The table below lists the maximum atomic spin moment and density of states near the Fermi level of 9 crystals of space group P4/mmm, as calculated with PBE in ABINIT 10.8.3.

| crystal | max. spin moment of an atom (μB) | DOS within 0.2 eV of the Fermi level (states/eV per atom) |
|---|---|---|
| Sr2NbRuO6 | 0.849 | 0.2 |
| AlRuBi2O6 | 0.808 | 0.3 |
| Sr2Fe2O5 | 3.509 | 0.3 |
| Al2CoCu | 0.527 | 0.4 |
| NaNb2FeO6 | 3.146 | 0.6 |
| Co2RhW | 0.432 | 0.6 |
| CoCu2Sn | 0.359 | 0.7 |
| Sr2Ni2O5 | 1.224 | 0.9 |
| MnFePd2 | 3.630 | 1.0 |

The values of maximum atomic spin moment and density of states near the Fermi level do not appear to be related in any systematic way here.